Below are gap between filled and empty levels and defect formation energy of 11 point defects in crystals that contain tellurium, all computed with PBE in Quantum ESPRESSO 7.5.

| crystal | crystal structure | defect | gap between filled and empty levels (eV) | defect formation energy (eV) |
|---|---|---|---|---|
| MgZnCdTe3 | P3m1 | Te vacancy (next to 1 Cd and 3 Zn), cell of 23 atoms | 1.12 | 2.5 |
| Cd2TeS | P-4m2 | Te vacancy, cell of 31 atoms | 0.91 | 2.1 |
| ZnCdTeSe | R3m | Cd-on-Zn antisite, cell of 28 atoms | 0.57 | 0.2 |
| ZnCd2HgTe4 | I-4 | Te-on-Hg antisite, cell of 40 atoms | 0.34 | 1.5 |
| SrCaTeS | R3m | S vacancy, cell of 27 atoms | 0.24 | 4.7 |
| GeSb4Te7 | P-3m1 | Te vacancy (site 3 of 4), cell of 35 atoms | 0.14 | 1.4 |
| Li3SbTe4 | P-43m | Te-on-Sb antisite, cell of 32 atoms | 0.08 | 1.1 |
| Bi2Sb2Te3S3 | – | Te vacancy (site 2 of 3), sheet, cell of 19 atoms | 0.00 | 1.6 |
| In2TeC | R3m | In vacancy (3-fold site), cell of 27 atoms | 0.00 | 3.1 |
| SnTe | rock salt | Sn vacancy, cell of 31 atoms | 0.00 | 0.5 |
| Ge2SnTe3 | Cm | Ge vacancy (site 1 of 2), cell of 23 atoms | 0.00 | 0.5 |

No clear link between gap between filled and empty levels and defect formation energy appears here. For the 3 crystals that contain sulfur, the mean defect formation energy comes to 2.8 eV. The remaining crystals give 1.4 eV. Defect formation energy ranges from 0.2 eV for the Cd-on-Zn antisite in ZnCdTeSe to 4.7 eV for the S vacancy in SrCaTeS.

Defect energies are for neutral defects, with atoms exchanged with the pure elements.